## Table of electron affinity and ionisation energy for sheets that contain germanium

Below are 12 sheets that contain germanium with their electron affinity and ionisation energy. Each value was calculated in VASP 6.6.1 with r2SCAN+rVV10. Before these calculations, all structures had been relaxed with rev-vdW-DF2.

```json
[
  {"crystal": "GeS", "form": "2 layers", "electron affinity (eV)": 3.5, "ionisation energy (eV)": 5.143},
  {"crystal": "Ge2SeS", "form": "2 layers", "electron affinity (eV)": 3.5, "ionisation energy (eV)": 4.908},
  {"crystal": "GeSe", "form": "3 layers", "electron affinity (eV)": 3.6, "ionisation energy (eV)": 4.707},
  {"crystal": "Ge3SnSe4", "form": "2 layers", "electron affinity (eV)": 3.7, "ionisation energy (eV)": 4.830},
  {"crystal": "GeSnS2", "form": "single layer", "electron affinity (eV)": 3.8, "ionisation energy (eV)": 4.955},
  {"crystal": "GeSnSe2", "form": "single layer", "electron affinity (eV)": 3.9, "ionisation energy (eV)": 4.918},
  {"crystal": "GeSnSeS", "form": "single layer", "electron affinity (eV)": 4.0, "ionisation energy (eV)": 4.888},
  {"crystal": "GeBiSbTe4", "form": "single layer", "electron affinity (eV)": 4.2, "ionisation energy (eV)": 5.177},
  {"crystal": "GeBi2Te4", "form": "2 layers", "electron affinity (eV)": 4.2, "ionisation energy (eV)": 5.007},
  {"crystal": "GeSnPCl", "form": "2 layers", "electron affinity (eV)": 4.6, "ionisation energy (eV)": 5.749},
  {"crystal": "Sc2Ge2Se5", "form": "2 layers", "electron affinity (eV)": 4.9, "ionisation energy (eV)": 5.967},
  {"crystal": "Sc2Ge2S5", "form": "single layer", "electron affinity (eV)": 5.0, "ionisation energy (eV)": 6.189}
]
```

As a rule of thumb, a larger electron affinity comes with a higher ionisation energy in this table. Some crystals do not follow it. Compare GeSnSeS and GeS. GeSnSeS has the larger electron affinity, 4.0 eV against 3.5 eV. But its ionisation energy is lower, 4.888 eV against 5.143 eV. The ionisation energy is highest for Sc2Ge2S5 and lowest for GeSe. The values are 6.189 eV and 4.707 eV.